## Comparison of crystals with the spinel structure by maximum atomic spin moments

Runs with r2SCAN in GPAW give the maximum atomic spin moments of 9 crystals with the spinel structure shown below. Unlike the other values, the mean atomic mass follows directly from the formula.

```
crystal,max. spin moment of an atom (μB),mean atomic mass (u)
Al2CuO4,0.671,25.93
TiNi2O4,1.666,32.75
Ti2CoO4,2.377,31.24
CoRh2O4,2.471,46.96
Cr2NiO4,2.697,32.38
GeFe2O4,3.574,35.47
TiFe2O4,3.595,31.94
V2MnO4,4.271,31.55
MnCr2O4,4.292,31.85
```

Of all entries, MnCr2O4 has the largest maximum atomic spin moment, 4.292 μB, and Al2CuO4 the smallest, 0.671 μB. The maximum atomic spin moment and the mean atomic mass show no clear relation here.